# Results for crystals of space group P4/mmm (Fermi velocity, density of states near the Fermi level, density and volume per atom)

I calculated the Fermi velocity, density of states near the Fermi level, density and volume per atom of 6 crystals of space group P4/mmm with rVV10, using VASP, and the values are collected in the table below.

```
crystal	mean Fermi velocity (×10⁵ m/s)	DOS within 0.2 eV of the Fermi level (states/eV per atom)	density (g/cm³)	volume per atom (Å³)
NiCl2	2.7	1.045	3.045	23.6
TiNbN2	7.4	0.500	6.681	10.5
ZrNbN2	7.9	0.477	7.497	11.7
Hg2SeS	5.3	0.517	8.922	23.8
InAuO2	2.5	0.494	9.202	15.5
HfNbN2	8.0	0.464	10.780	11.5
```

As far as I can see, density tends to drop as density of states near the Fermi level rises in this set. I'd point out Hg2SeS and TiNbN2 as a counterexample. Hg2SeS has a density of states near the Fermi level of 0.517 states/eV per atom and TiNbN2 one of 0.500 states/eV per atom, while their densities are 8.922 g/cm³ and 6.681 g/cm³, so the density of Hg2SeS is higher. I get the highest density of states near the Fermi level for NiCl2 (1.045 states/eV per atom) and the lowest density of states near the Fermi level for HfNbN2 (0.464 states/eV per atom).